**Table of lattice parameter c and net spin moment per atom for crystals of the CdI2 type**

This table collects calculated lattice parameter c and net spin moment per atom for 10 crystals of the CdI2 type, obtained with rev-vdW-DF2 in VASP.

```
crystal,c (Å),net moment per atom (μB)
CrBr2,6.08,1.3
VTe2,6.55,0.3
MnBr2,6.22,1.7
MnCl2,5.77,1.7
MnTe2,6.02,0.9
MnI2,6.78,1.7
ReTe2,6.17,0.3
CrS2,5.30,0.7
FeTe2,5.73,0.4
CoCl2,5.69,1.0
```

MnBr2 and ReTe2 have nearly the same lattice parameter c, 6.22 Å and 6.17 Å, but clearly different net spin moment per atom: 1.7 μB against 0.3 μB. The data give no sign of a clear connection between lattice parameter c and net spin moment per atom. For the 4 crystals that contain tellurium, the mean net spin moment per atom comes to 0.5 μB. The remaining crystals average 1.4 μB.